Each row of the table is one of 11 crystals that contain aluminium. The columns hold density, effective hole mass and mean nearest-neighbour distance. These were obtained from calculations with r2SCAN in VASP.

```
crystal	structure	density (g/cm³)	hole mass (mₑ)	mean nearest-neighbour distance (Å)
Al2AsP	R3m	3.067	0.3	2.392
Li4Al3GaO8	P1	3.113	3.6	1.819
AlInS3	Cc	3.218	1.4	2.268
Al3GaO6	Cm	4.260	3.9	1.814
GaAlSb2	Pmc2_1	4.837	0.2	2.660
AlGa3SbAs3	Pmm2	4.995	0.1	2.480
AlGaIn2As4	P-42m	5.095	0.1	2.514
AlGaIn2Sb2As2	Cm	5.212	0.1	2.564
AlIn4Sb5	Cm	5.349	0.1	2.782
BaTiAl2O6	P4/mmm	5.420	1.9	1.981
Sc2Al2In3N7	R3m	6.279	0.6	2.197
```

The data show an inverse tendency. A larger mean nearest-neighbour distance generally comes with a smaller effective hole mass. GaAlSb2 and AlGa3SbAs3 are an example of an exception. Although the mean nearest-neighbour distance of GaAlSb2 is larger, at 2.660 Å against 2.480 Å, its effective hole mass is larger, at 0.2 mₑ against 0.1 mₑ. The 3 crystals that contain oxygen have a mean effective hole mass of 3.1 mₑ. The other crystals have a mean effective hole mass of 0.4 mₑ.